This table lists change in volume per atom, distance to the site's neighbours and maximum atomic spin moment for 9 vanadium-doped crystals. All values were calculated with PBEsol in VASP.

```
crystal,crystal structure,defect,change in volume (%),mean distance to neighbours (Å),max. spin moment of an atom (μB)
SrHf2PbO6,I-42m,"V-doped, cell of 40 atoms",-1.9,1.96,0.925
ZrHf3O8,I-42m,"V-doped, cell of 24 atoms",-0.2,1.84,0.924
SrSnO3,R-3,"V-doped, cell of 30 atoms",-2.2,1.97,0.913
Si2GeO6,C2,"V-doped, cell of 36 atoms",1.7,1.78,0.901
KAlGeO4,P31c,"V-doped, cell of 42 atoms",0.6,1.78,0.898
TiPN3,Amm2,"V-doped, cell of 30 atoms",-0.6,1.93,0.624
Co3Mo,P6_3/mmc,"V-doped, cell of 24 atoms",-0.9,2.49,0.321
CaCdMo2O8,I-4,"V-doped, cell of 24 atoms",-1.1,1.73,0.139
Ba2ZnWO6,Fm-3m,"V-doped, cell of 40 atoms",-1.4,1.89,0.092
```

The maximum atomic spin moment ranges from 0.092 μB for V-doped Ba2ZnWO6 to 0.925 μB for V-doped SrHf2PbO6. Knowing the distance to the site's neighbours of a crystal here says little about its maximum atomic spin moment.